This table covers 8 crystals that contain potassium. For each of them it gives the formation energy and density. The values come from PBE calculations run in VASP.

<table>
<tr><th>crystal</th><th>structure</th><th>formation energy (eV/atom)</th><th>density (g/cm³)</th></tr>
<tr><td>CsK3Hg4Sb4</td><td>P2/m</td><td>−0.3719</td><td>5.605</td></tr>
<tr><td>CsK3Cd2Hg2Sb4</td><td>P2/m</td><td>−0.3807</td><td>4.981</td></tr>
<tr><td>KLaO2</td><td>R-3m</td><td>−2.6734</td><td>4.593</td></tr>
<tr><td>KNa2Nb3O9</td><td>P3m1</td><td>−2.5411</td><td>4.342</td></tr>
<tr><td>KNa2Te3</td><td>P-62m</td><td>−0.7291</td><td>3.557</td></tr>
<tr><td>KSbF6</td><td>P4_2/mcm</td><td>−2.5701</td><td>3.194</td></tr>
<tr><td>K2NbBr3Cl3</td><td>R3m</td><td>−1.4909</td><td>3.043</td></tr>
<tr><td>K2Ba3Ca3</td><td>R3m</td><td>0.1338</td><td>2.245</td></tr>
</table>

Sorted by density, the table starts with K2Ba3Ca3 at 2.245 g/cm³. It ends with CsK3Hg4Sb4 at 5.605 g/cm³. No clear tendency links the formation energy to the density here. Taken together, the 3 crystals that contain antimony average 4.593 g/cm³ in density. The remaining crystals average 3.556 g/cm³.